# Calculated mean nearest-neighbour distance and density for crystals that contain antimony

The table below gives the mean nearest-neighbour distance and density of 11 crystals that contain antimony, calculated with PET-MAD-S 1.6 in UPET 0.3.1. The mean atomic mass listed here requires no calculation beyond averaging the atomic masses in the formula.

```
crystal       structure  mean nearest-neighbour distance (Å)  mean atomic mass (u)  density (g/cm³)
Ba2Sb            I4/mmm                                 3.53                 132.1              5.1
Nb12BiSb3          Fm-3                                 2.72                 105.6              9.4
MgSnSb2             R3m                                 2.79                  96.6              4.6
AlGaInSb3          P3m1                                 2.69                  96.1              5.1
SiGe2Sb4         P2_1/m                                 2.65                  94.3              4.7
MgSiSb2          Pna2_1                                 2.63                  74.0              4.1
Al2GaInSbAs3         Cm                                 2.50                  73.1              4.7
Ga2SbN             P3m1                                 2.28                  68.8              6.2
GaSbP2            P-4m2                                 2.46                  63.4              4.3
Sb2O3              Pccn                                 2.01                  58.3              5.8
SbF3              Fm-3m                                 2.44                  44.7              6.7
```

The mean nearest-neighbour distance and the mean atomic mass broadly rise together: entries whose mean nearest-neighbour distance is larger mostly have a mean atomic mass that is higher too. MgSnSb2 and Nb12BiSb3 illustrate an exception: the mean nearest-neighbour distance of MgSnSb2 (2.79 Å) is larger than that of Nb12BiSb3 (2.72 Å), but the mean atomic mass of MgSnSb2 (96.6 u) is lower than that of Nb12BiSb3 (105.6 u). The mean nearest-neighbour distance ranges from 2.01 Å for Sb2O3 up to 3.53 Å for Ba2Sb.